**Work function and density of states near the Fermi level of films with (10-10) faces**

Here are the calculated work function and density of states near the Fermi level of 12 films with (10-10) faces. Method: r2SCAN, run in the unnamed plane-wave code. Before the calculations, the structures were relaxed with PBEsol.

```
crystal	crystal structure	film	work function (eV)	DOS within 0.2 eV of the Fermi level (states/eV per atom)
Ta4Nb2C3(10-10)	–	8 Å, Nb at the surface	3.3	0.649
Hf2CN(10-10)	P-3m1	11.0 Å	3.4	0.455
Ti2Ga(10-10)	P6_3/mmc	15.5 Å	3.9	1.271
Ta2N(10-10)	P-31m	18.2 Å	4.2	0.463
FeSn(10-10)	P6/mmm	7.5 Å	4.3	0.713
Zn3Ga3Au2Hg(10-10)	–	12 Å, Hg at the surface	4.5	0.338
Ta2NbN3(10-10)	P-62c	9.0 Å	4.5	0.428
TiReSi(10-10)	P-62m	19.5 Å	4.6	0.427
Zn3Ga3CuAu2(10-10)	–	12 Å, Cu at the surface	4.6	0.362
PtTe(10-10)	NiAs type	7.3 Å	4.6	0.485
Pd2Si(10-10)	P-62m	22.4 Å	4.7	0.202
PtTeSe(10-10)	P-3m1	13.6 Å	5.2	0.322
```

A larger work function tends to go with a lower density of states near the Fermi level. Not all crystals follow this. FeSn(10-10) has a larger work function than Hf2CN(10-10), 4.3 eV against 3.4 eV. Its density of states near the Fermi level, 0.713 states/eV per atom, is still higher than the 0.455 states/eV per atom of Hf2CN(10-10).